Listed below are 13 point defects in crystals that contain silicon with their defect formation energy, maximum shift of a host atom and outward shift of the neighbours, as calculated with PET-OMAD-S in UPET 0.3.1.

```
crystal    crystal structure                                                                                       defect  defect formation energy (eV)  max. shift of a host atom (Å)  mean outward shift of neighbours (Å)
Si5Sn2C                 Cmm2                                                   Si vacancy (site 2 of 3), cell of 31 atoms                           0.9                          0.599                                −0.354
NaAlSi                P4/nmm                                                                 Na vacancy, cell of 23 atoms                           1.0                          0.120                                −0.049
SiGeSn                  P3m1                                         Si vacancy (next to 3 Si and 1 Sn), cell of 23 atoms                           1.2                          1.964                                −0.471
Si3Ge3C                   Cm                                                   Si vacancy (site 6 of 6), cell of 27 atoms                           1.8                          0.692                                −0.364
Si2GeSn                 Pmm2  Si vacancy (next to 2 Si and 2 Sn), +2% biaxial strain in the (001) plane, cell of 31 atoms                           1.8                          0.565                                −0.343
Hf2TiWSi8               C222                              Si vacancy (next to 3 Hf, 9 Si, 1 Ti and 1 W), cell of 23 atoms                           2.1                          0.129                                −0.022
TiSi2                   Cmcm                                                          Si-on-Ti antisite, cell of 30 atoms                           2.1                          0.071                                 0.006
Pt2SiGe               Pmc2_1                            Si-on-Pt antisite (next to 2 Ge, 4 Pt and 4 Si), cell of 32 atoms                           2.3                          0.235                                 0.015
Si5GeN8                  I-4                                            Ge-on-Si antisite (site 1 of 2), cell of 56 atoms                           2.4                          0.088                                 0.083
SiGe7                  P-4m2                                                   Ge vacancy (site 1 of 4), cell of 31 atoms                           2.6                          0.526                                −0.416
TaWSi4                  Cmmm                                    Si vacancy (next to 5 Si, 3 Ta and 2 W), cell of 35 atoms                           2.7                          0.077                                −0.002
WSiC2                    R3m                                                           C-on-Si antisite, cell of 28 atoms                           2.9                          0.317                                −0.276
SiC                   P6_3mc                                                    C vacancy (site 3 of 3), cell of 47 atoms                           3.2                          0.078                                 0.074
```

A larger maximum shift of a host atom mostly went together with a smaller outward shift of the neighbours. Not every crystal followed this tendency. The Ge-on-Si antisite in Si5GeN8, with a maximum shift of a host atom of 0.088 Å, had a larger maximum shift of a host atom than the Si-on-Ti antisite in TiSi2 (0.071 Å), yet its outward shift of the neighbours of 0.083 Å was larger than the 0.006 Å of the Si-on-Ti antisite in TiSi2. Of the crystals listed, the Si vacancy in SiGeSn had the largest maximum shift of a host atom, 1.964 Å, and the Si-on-Ti antisite in TiSi2 had the smallest maximum shift of a host atom, 0.071 Å.

Defect energies were calculated for neutral defects, with atoms exchanged with the pure elements.